A table of density of states near the Fermi level and Fermi velocity for crystals that contain silicon

The table gives calculated density of states near the Fermi level and Fermi velocity for 9 crystals that contain silicon. The calculations were done in FLEUR at the WC level. The geometries were relaxed first, using PBEsol, and then kept fixed for these calculations. Unlike the other columns, the mean atomic mass is taken from the formula and not from the calculations.

```
crystal   structure  mean atomic mass (u)  DOS within 0.2 eV of the Fermi level (states/eV per atom)  mean Fermi velocity (×10⁵ m/s)
CrFe2Si     Heusler                  47.9                                                      1.401                            1.05
MnFe2Si     Heusler                  48.7                                                      1.000                            1.30
HfTiSiN         R3m                  67.1                                                      0.549                            4.68
CoNiSiGe       Pmm2                  54.6                                                      0.526                            3.13
Sc2SiGe        Amm2                  47.7                                                      0.507                            4.32
ZrSiGe2        P3m1                  66.1                                                      0.491                            2.06
TaSi2        I4/mmm                  79.0                                                      0.274                            7.68
CaSi2          R-3m                  32.1                                                      0.247                            4.07
Si2GeC         Pmm2                  35.2                                                      0.152                            4.99
```

Most of the time, the crystals whose Fermi velocity is higher are the ones whose density of states near the Fermi level is lower. One case that goes against this is HfTiSiN compared with ZrSiGe2. With a Fermi velocity of 4.68 ×10⁵ m/s against 2.06 ×10⁵ m/s, HfTiSiN has the higher Fermi velocity, but its density of states near the Fermi level of 0.549 states/eV per atom is higher than the 0.491 states/eV per atom of ZrSiGe2.